## Bulk modulus, elastic constant C44, formation energy and elastic constant C11 across crystals of three elements

This table gives calculated bulk modulus, elastic constant C44, formation energy and elastic constant C11 for 17 crystals of three elements. The calculations used PBEsol and were run in VASP 6.6.1.

```
crystal                    bulk modulus (GPa)  C44 (GPa)  formation energy (eV/atom)  C11 (GPa)
AgRu2W (Heusler)                        278.4        149                       0.361      299.9
ZrHf2C3 (P-3m1)                         248.3        196                      -0.999      484.9
TiRu2Sn (Heusler)                       228.8        117                      -0.590      384.5
Sc4InN5 (I4/m)                          205.0        154                      -1.616      379.7
TiSnO3 (cubic perovskite)               190.9         90                      -2.316      320.4
YRu2P2 (I4/mmm)                         182.0         93                      -1.109      349.6
MgCuP (P4/nmm)                          100.7         60                      -0.453      182.5
ZrSiS4 (I4_1/amd)                        89.4         46                      -1.070      150.4
Zn4CdS5 (R3m)                            73.7         24                      -0.757      113.1
LaRuC (P4/nmm)                           63.7         15                      -0.049      172.4
SrCN2 (R-3m)                             62.6          6                      -0.913       86.1
SrGa2H2 (P-3m1)                          50.7         48                      -0.472      142.1
MgHgSe2 (P6_3mc)                         48.9         11                      -0.693       70.8
LiAlF4 (P-43m)                           47.6         30                      -3.263       55.2
AgInTe2 (I-42d)                          44.4         20                      -0.222       56.1
Na2ZnGe (F-43m)                          35.3          2                      -0.014       58.7
Al2TeS2 (I4_1md)                         28.0         22                      -0.857       60.6
```

As a rule, a higher bulk modulus comes with a higher elastic constant C11 here, with some exceptions. AgRu2W and Sc4InN5 go against this. AgRu2W has the higher bulk modulus (278.4 GPa against 205.0 GPa), yet its elastic constant C11 is lower (299.9 GPa against 379.7 GPa). Another exception is LiAlF4 compared with Al2TeS2. Its bulk modulus is higher, 47.6 GPa against 28.0 GPa. Its elastic constant C11, at 55.2 GPa, is nonetheless lower than that of Al2TeS2, at 60.6 GPa. In the table, 4 crystals contain ruthenium. Their mean bulk modulus is 188.2 GPa, compared with 94.3 GPa for the rest. By bulk modulus, AgRu2W comes out on top with 278.4 GPa and Al2TeS2 at the bottom with 28.0 GPa.